### Calculated bulk modulus, minimum optical phonon frequency and longitudinal speed of sound for crystals of space group C2

For 8 crystals of space group C2, the bulk modulus, minimum optical phonon frequency and longitudinal speed of sound given here come from PET-MAD-S 1.6 calculations run in UPET 0.3.1.

```
crystal      bulk modulus (GPa)  min. optical phonon at Γ (cm⁻¹)  longitudinal speed of sound (km/s)
Cd2Si2AsP3                 73.8                            63.60                               5.405
Al2Cu2TeS3                 72.6                            66.18                               5.254
Cd2Ge2AsP3                 67.8                            60.78                               4.820
Cd2Sn2AsP3                 59.4                            56.40                               4.335
Si5Sn7                     54.2                            51.53                               4.445
Cd2Pb2Sb3P                 41.2                            37.67                               3.132
ZnGa4CdSe8                 39.4                            43.34                               3.716
CaAlInTe2S2                27.4                            51.75                               3.382
```

In general, the bulk modulus is higher where the longitudinal speed of sound is higher. Compare Si5Sn7 with Cd2Sn2AsP3: the longitudinal speed of sound is 4.445 km/s against 4.335 km/s, while the bulk modulus is 54.2 GPa against 59.4 GPa, so the bulk modulus of Si5Sn7 is lower despite its higher longitudinal speed of sound. The series Cd2Si2AsP3 5.405 km/s, Cd2Ge2AsP3 4.820 km/s, Cd2Sn2AsP3 4.335 km/s replaces one element by the next in its group, and the longitudinal speed of sound decreases each time. Averaged over the 3 crystals that contain arsenic, the longitudinal speed of sound is 4.853 km/s, compared with 3.986 km/s for the rest.